# Crystals that contain molybdenum: Young's modulus, minimum optical phonon frequency, maximum zone-centre phonon frequency without LO shift and density

This entry gives Young's modulus, minimum optical phonon frequency, maximum zone-centre phonon frequency without LO shift and density for 15 crystals that contain molybdenum. The values come from PET-OMAD-S calculations in UPET.

```
crystal            Young's modulus (GPa)  min. optical phonon at Γ (cm⁻¹)  max. phonon at Γ, no LO shift (cm⁻¹)  density (g/cm³)
Nb5MoN6 (Amm2)                     429.7                              159                                655.80            8.632
MoGeO4 (I-4m2)                     120.9                              162                                697.86            5.472
ZrTiMo4N6 (P-3m1)                  497.9                               97                                956.46            8.350
YMo4N5 (P4/mmm)                     71.9                               27                                772.98            5.096
TiTa2MoSi4 (Pmm2)                  146.6                               82                                426.80            8.552
W3Mo5 (C2)                         274.8                              104                                250.82           13.827
TaMo2 (I4/mmm)                     224.4                              161                                266.44           12.890
TiNbMo2 (Cmmm)                     133.0                               97                                237.64            8.717
TaMoSi2Ge2 (Cm)                    298.4                              146                                351.24            9.072
RuWMo2 (Heusler)                   220.5                               67                                183.14           13.157
NbMo3N4 (P-3m1)                    502.4                              130                                611.81            9.079
CuRuMo2 (P4mm)                     148.0                              106                                223.04           10.617
GaMo3 (Pm-3n)                      311.8                              146                                265.52           10.029
Mo3Si (Pm-3n)                      346.5                              149                                340.07            9.141
Zr2HfMoC4 (Cm)                     383.9                              126                                680.10            8.866
```

- For maximum zone-centre phonon frequency without LO shift, the top value is 956.46 cm⁻¹, for ZrTiMo4N6. The bottom value is 183.14 cm⁻¹, for RuWMo2.
- Density and maximum zone-centre phonon frequency without LO shift tend to move in opposite directions. Where the density is higher, the maximum zone-centre phonon frequency without LO shift is mostly lower.
- An example that breaks the trend is Mo3Si, whose density of 9.141 g/cm³ is higher than the 8.717 g/cm³ of TiNbMo2, but whose maximum zone-centre phonon frequency without LO shift of 340.07 cm⁻¹ is higher than the 237.64 cm⁻¹ of TiNbMo2.
- Zr2HfMoC4 against TiTa2MoSi4 is likewise an exception. Density: 8.866 g/cm³ for Zr2HfMoC4, 8.552 g/cm³ for TiTa2MoSi4. Maximum zone-centre phonon frequency without LO shift: 680.10 cm⁻¹ for Zr2HfMoC4, 426.80 cm⁻¹ for TiTa2MoSi4. So Zr2HfMoC4 has the higher density but the higher maximum zone-centre phonon frequency without LO shift.
- Similar density does not mean similar maximum zone-centre phonon frequency without LO shift here. Nb5MoN6 and TiNbMo2 have 8.632 g/cm³ and 8.717 g/cm³, but 655.80 cm⁻¹ and 237.64 cm⁻¹.

These calculations do not show whether all of these crystals can be made. Some exist only on paper.